Computed Poisson's ratio and maximum zone-centre phonon frequency without LO shift of crystals that contain cobalt

Calculations with PET-OMat-S in UPET 0.3.1 gave the Poisson's ratio and maximum zone-centre phonon frequency without LO shift shown here. The table contains 11 crystals that contain cobalt.

| crystal | structure | Poisson's ratio | max. phonon at Γ, no LO shift (cm⁻¹) |
|---|---|---|---|
| FeCo3B2 | Fmm2 | 0.2953 | 530.5 |
| Al2CoNi | P2_1 | 0.3005 | 395.3 |
| TiAlCoNi | P4mm | 0.3338 | 363.1 |
| Li2TiCoAs2 | P-4m2 | 0.2876 | 345.9 |
| MnFe2Co3Ni2 | Pmmm | 0.2324 | 285.4 |
| Mn3Co2Ni4Pt3 | P2/m | 0.3067 | 258.6 |
| MnCoNiPd | Pmmm | 0.2586 | 254.1 |
| Co2NiRu3 | P-3m1 | 0.4126 | 253.8 |
| TaCo2Mo | Cmmm | 0.3520 | 242.1 |
| CoCuAuSn | P3m1 | 0.4036 | 242.0 |
| FeCoNiPt | Pmmm | 0.2713 | 239.3 |

The highest maximum zone-centre phonon frequency without LO shift in the table belongs to FeCo3B2, at 530.5 cm⁻¹. The lowest belongs to FeCoNiPt, at 239.3 cm⁻¹. The maximum zone-centre phonon frequency without LO shift varies without a clear pattern when the crystals are compared by Poisson's ratio. FeCo3B2 and Al2CoNi have nearly the same Poisson's ratio, at 0.2953 and 0.3005. Their values of the maximum zone-centre phonon frequency without LO shift differ clearly, at 530.5 cm⁻¹ and 395.3 cm⁻¹.